## Density, shear modulus and volume per atom for a set of crystals that contain palladium

For 12 crystals that contain palladium, the table gives density, shear modulus and volume per atom. The values come from PET-OMat-S calculations that I run in UPET.

| crystal | structure | density (g/cm³) | shear modulus (GPa) | volume per atom (Å³) |
|---|---|---|---|---|
| TiPdSi2 | P2_1/m | 5.76 | 41.39 | 15.2 |
| PdPtSiGe | P2_1 | 10.11 | 40.36 | 16.5 |
| Ni2AuPd | I-4m2 | 12.67 | 32.40 | 13.8 |
| InPd6Sn | Fm-3m | 10.99 | 45.67 | 16.5 |
| YPd4B | P6/mmm | 8.98 | 51.52 | 16.2 |
| Li2MgMnPd4 | R-3m | 7.39 | 34.56 | 14.6 |
| Lu2Pd2Si | P4/mbm | 10.01 | 31.78 | 19.6 |
| Fe3Pd4Pt | Pmmm | 11.46 | 68.61 | 14.3 |
| TiPdSi | half-Heusler | 5.98 | 60.93 | 16.9 |
| NiPdSi | P6_3/mmc | 8.43 | 65.68 | 12.7 |
| NiAuPd2 | P3m1 | 12.96 | 42.19 | 15.0 |
| Ni2PdRu2Si10 | R3m | 5.33 | 25.46 | 14.7 |

Fe3Pd4Pt has the highest shear modulus in the table, 68.61 GPa, and Ni2PdRu2Si10 the lowest, 25.46 GPa. I see no clear relation between the density and the shear modulus in this table. These calculations do not show whether all of these crystals can be made, and some of them exist only on paper.